## Calculated density of states near the Fermi level and Fermi velocity for crystals that contain nickel

For 9 crystals that contain nickel we calculated the density of states near the Fermi level and Fermi velocity with WC in FLEUR, and the table collects the results. The geometry of each crystal comes from an earlier relaxation with r2SCAN. Unlike the other columns, the mean atomic mass is fixed by the formula alone.

| crystal | DOS within 0.2 eV of the Fermi level (states/eV per atom) | mean atomic mass (u) | mean Fermi velocity (×10⁵ m/s) |
|---|---|---|---|
| ZnNiSb (half-Heusler) | 0.4 | 81.94 | 8.41 |
| MgNiSb (half-Heusler) | 0.5 | 68.25 | 6.76 |
| NiHg2 (P4/mmm) | 0.5 | 153.29 | 5.67 |
| NiTe (NiAs type) | 0.6 | 93.15 | 4.84 |
| FeNi (P4/mmm) | 0.7 | 57.27 | 4.43 |
| Ni3Sn (Fm-3m) | 0.7 | 73.70 | 4.69 |
| MnNiPdPt (P2/m) | 0.8 | 103.78 | 3.83 |
| Ti2NiW (P4/mmm) | 0.9 | 84.57 | 3.27 |
| FeNi (CsCl type) | 1.6 | 57.27 | 2.42 |

If you sort by Fermi velocity, the density of states near the Fermi level tends to drop as you go along. It is a tendency, not a strict rule. If you scan the density of states near the Fermi level column, the top value belongs to FeNi (CsCl type) with 1.6 states/eV per atom and the bottom value to ZnNiSb with 0.4 states/eV per atom.